### Computed formation energies for a set of crystals that contain copper

For 12 crystals that contain copper, the formation energies were determined by calculation. The method was PBEsol and the code was GPAW. The column for mean atomic mass is taken from the formula and is not a result of the calculations.

| crystal | structure | mean atomic mass (u) | formation energy (eV/atom) |
|---|---|---|---|
| GaCu6Sn | Pmm2 | 71.2 | -0.07 |
| AlCuRu | Fmmm | 63.9 | -0.05 |
| RbInCu2O4 | Amm2 | 48.9 | -0.72 |
| Al4CuRh | I422 | 45.7 | -0.43 |
| Cu5AuSn2 | Amm2 | 94.0 | -0.03 |
| Al3Ga3Cu2 | P-4m2 | 52.2 | 0.00 |
| Zn2Al8NiCu | P422 | 39.1 | -0.16 |
| CoCu2 | fluorite | 62.0 | 0.74 |
| Na3CuH4O4 | Cm | 16.7 | -1.11 |
| Cu2SiSnO6 | R3 | 37.0 | -1.40 |
| InCuAgRh | Pmmm | 97.3 | -0.14 |
| Cu4AgRh | R-3m | 77.5 | 0.58 |

CoCu2 shows the highest formation energy of the set (0.74 eV/atom). At the other end lies Cu2SiSnO6, with -1.40 eV/atom. A higher mean atomic mass is, for the most part, accompanied by a higher formation energy. One exception is InCuAgRh relative to CoCu2. The mean atomic mass is 97.3 u for InCuAgRh and 62.0 u for CoCu2, but the formation energy of InCuAgRh, -0.14 eV/atom, is lower than the 0.74 eV/atom of CoCu2. Among the 3 crystals that contain oxygen, the mean formation energy is -1.08 eV/atom. The remaining crystals have a mean of 0.05 eV/atom.

Calculations of this kind do not establish whether all of these crystals can be synthesised, and some exist only on paper.